Crystals of four elements: density and volume per atom

The entries in the table are the density and volume per atom of 12 crystals of four elements, computed with r2SCAN+rVV10 in VASP. No calculation enters the mean atomic mass. It follows from the formula of each crystal.

```
crystal       structure  density (g/cm³)  volume per atom (Å³)  mean atomic mass (u)
SrAl2PbO6        P4/mmm             6.99                 10.57                  44.5
NaLaSn2O6        P4/mmm             6.28                 13.10                  49.5
BeAu2SiC2         P-6m2             9.39                 13.41                  75.8
Al3In3PN5          P3m1             5.08                 14.34                  43.9
CoPt3Si3Ge           Pm            11.57                 14.37                 100.1
Ti3MoSi3Ge         Pmm2             5.60                 14.69                  49.6
LaNbPb2O6          Pmm2             7.24                 17.03                  74.2
Ge4TeSeO2            Pm             5.34                 20.58                  66.1
Sn4TeSe3S4           Pm             5.22                 25.64                  80.6
AlGaSbAs           Pmm2             4.73                 25.72                  73.3
Sb4Te2Se3S           Pm             5.84                 28.78                 101.1
Sn3Sb6Te11Se         Cm             6.29                 32.29                 122.3
```

Of the crystals listed, Sn3Sb6Te11Se has the largest volume per atom, 32.29 Å³, and SrAl2PbO6 the smallest, 10.57 Å³. If the crystals are compared in pairs, the one with the higher mean atomic mass mostly has the larger volume per atom too. CoPt3Si3Ge and AlGaSbAs go against this trend. CoPt3Si3Ge has the higher mean atomic mass of the two (100.1 u against 73.3 u), yet its volume per atom, 14.37 Å³, is smaller than that of AlGaSbAs, 25.72 Å³.